The table below lists maximum atomic spin moment and density of states near the Fermi level for 11 films with (010) faces. All values were calculated with PBE in GPAW. The structures were not relaxed with the method used here. That step was done with PBEsol.

| crystal | crystal structure | film | max. spin moment of an atom (μB) | DOS within 0.2 eV of the Fermi level (states/eV per atom) |
|---|---|---|---|---|
| NiPt2Ir(010) | – | 8 Å, Ni at the surface | 0.3 | 1.43 |
| CoPtGe2(010) | – | 7 Å, Co at the surface | 0.3 | 0.67 |
| Ga2Fe3B10(010) | – | 8 Å, Ga at the surface | 0.7 | 0.24 |
| Fe3B10P2(010) | – | 8 Å, P at the surface | 0.9 | 0.36 |
| Fe2SnSb3(010) | – | 13 Å, Sn at the surface | 1.4 | 0.61 |
| VGeSn(010) | Fdd2 | 11.2 Å | 1.6 | 0.89 |
| CoPt2Ir(010) | – | 8 Å, Co at the surface | 1.9 | 1.49 |
| MnW(010) | Cmm2 | 4.2 Å | 2.4 | 1.28 |
| Fe3Co(010) | Cmmm | 5.9 Å | 2.6 | 0.93 |
| FeCo(010) | Cmmm | 6.0 Å | 2.7 | 0.91 |
| MnCoP(010) | Pnma | 6.8 Å | 3.1 | 0.66 |

CoPtGe2(010) and MnCoP(010) have nearly the same density of states near the Fermi level, 0.67 states/eV per atom and 0.66 states/eV per atom. Their maximum atomic spin moment differs clearly, 0.3 μB against 3.1 μB. In this set, the maximum atomic spin moment doesn't follow the density of states near the Fermi level in any clear direction.